## Calculated shear modulus and transverse speed of sound of crystals of space group Pm

What follows is a table of 12 crystals of space group Pm with their shear modulus and transverse speed of sound, each value calculated with MACE-MPA-0 in MACE 0.3.16.

```
crystal,shear modulus (GPa),transverse speed of sound (km/s)
PdPt2IrSi4,75.9,2.61
MgMn2CdO4,25.0,2.36
Mg2ZnCdS2O2,27.0,2.67
Si4Sn3C,26.2,2.42
Mg4CdHgAs4,12.7,1.55
La2LuAlO6,36.4,2.54
Fe3NiCuPt,63.1,2.44
Ga2B2Sb3As,33.4,2.45
CuSiH2O4,56.0,3.69
Ta3Nb3CN5,95.3,2.97
Be2Al3GaO8,63.3,4.42
ZrHfSiGeO8,54.6,3.00
```

Of all the crystals in the table, Be2Al3GaO8 has the highest transverse speed of sound, at 4.42 km/s, while Mg4CdHgAs4 has the lowest, at 1.55 km/s. The transverse speed of sound and the shear modulus broadly go together here, so that a higher transverse speed of sound usually comes with a higher shear modulus. Not every pair fits, though. Mg2ZnCdS2O2 has a transverse speed of sound of 2.67 km/s and Fe3NiCuPt one of 2.44 km/s, so Mg2ZnCdS2O2 is the one with the higher transverse speed of sound, and still its shear modulus of 27.0 GPa is lower than the 63.1 GPa of Fe3NiCuPt. If you separate out the 3 crystals that contain cadmium, their mean transverse speed of sound is 2.19 km/s, against 2.95 km/s for the remaining ones. With a transverse speed of sound of 2.42 km/s, Si4Sn3C is almost level with Fe3NiCuPt at 2.44 km/s, but the shear modulus is 26.2 GPa for Si4Sn3C and 63.1 GPa for Fe3NiCuPt.